For this numerical experiment the ionisation energy and layer spacing of 14 sheets that contain bismuth were calculated with rev-vdW-DF2, using VASP 6.6.1, and the results are collected in the following table.

```json
[
  {"crystal": "BiBr3", "form": "2 layers", "ionisation energy (eV)": 7.2, "layer spacing (Å)": 6.458},
  {"crystal": "AgBiP2Se6", "form": "2 layers", "ionisation energy (eV)": 5.7, "layer spacing (Å)": 6.691},
  {"crystal": "BiClO", "form": "2 layers", "ionisation energy (eV)": 7.7, "layer spacing (Å)": 7.461},
  {"crystal": "Bi2S3", "form": "parallel, S over a deeper S", "ionisation energy (eV)": 6.3, "layer spacing (Å)": 9.288},
  {"crystal": "BiSbSe3", "form": "turned 180°, Se over Sb", "ionisation energy (eV)": 5.6, "layer spacing (Å)": 9.719},
  {"crystal": "BiSbTeSe2", "form": "2 layers", "ionisation energy (eV)": 5.6, "layer spacing (Å)": 9.752},
  {"crystal": "BiSb5Te9", "form": "2 layers", "ionisation energy (eV)": 5.0, "layer spacing (Å)": 10.208},
  {"crystal": "Bi2Sb2Te5Se", "form": "2 layers", "ionisation energy (eV)": 5.2, "layer spacing (Å)": 10.224},
  {"crystal": "PbBi2Se4", "form": "2 layers", "ionisation energy (eV)": 5.8, "layer spacing (Å)": 13.199},
  {"crystal": "ZnBi2Te4", "form": "2 layers", "ionisation energy (eV)": 5.0, "layer spacing (Å)": 13.516},
  {"crystal": "MnBi2Te4", "form": "2 layers", "ionisation energy (eV)": 4.8, "layer spacing (Å)": 13.735},
  {"crystal": "Sn2BiSb3Te8", "form": "2 layers", "ionisation energy (eV)": 4.9, "layer spacing (Å)": 13.909},
  {"crystal": "PbBi2Te4", "form": "2 layers", "ionisation energy (eV)": 5.2, "layer spacing (Å)": 14.102},
  {"crystal": "Ge2Bi2Se5", "form": "2 layers", "ionisation energy (eV)": 5.5, "layer spacing (Å)": 16.261}
]
```

- Within the table, BiClO has the highest ionisation energy, at 7.7 eV, while MnBi2Te4 has the lowest, at 4.8 eV.
- The ionisation energy and the layer spacing broadly move in opposite directions, so that crystals whose ionisation energy is higher usually have a smaller layer spacing.
- An exception to the trend appears when Ge2Bi2Se5 is compared with BiSb5Te9. The ionisation energy of Ge2Bi2Se5, 5.5 eV, is higher than that of BiSb5Te9, 5.0 eV, and still its layer spacing is larger, 16.261 Å against 10.208 Å.
- The 7 crystals that contain tellurium have a mean ionisation energy of 5.1 eV, while the remaining crystals average 6.3 eV.
- Although the ionisation energy is almost identical for BiSbTeSe2 (5.6 eV) and Ge2Bi2Se5 (5.5 eV), their layer spacing differs markedly, at 9.752 Å against 16.261 Å.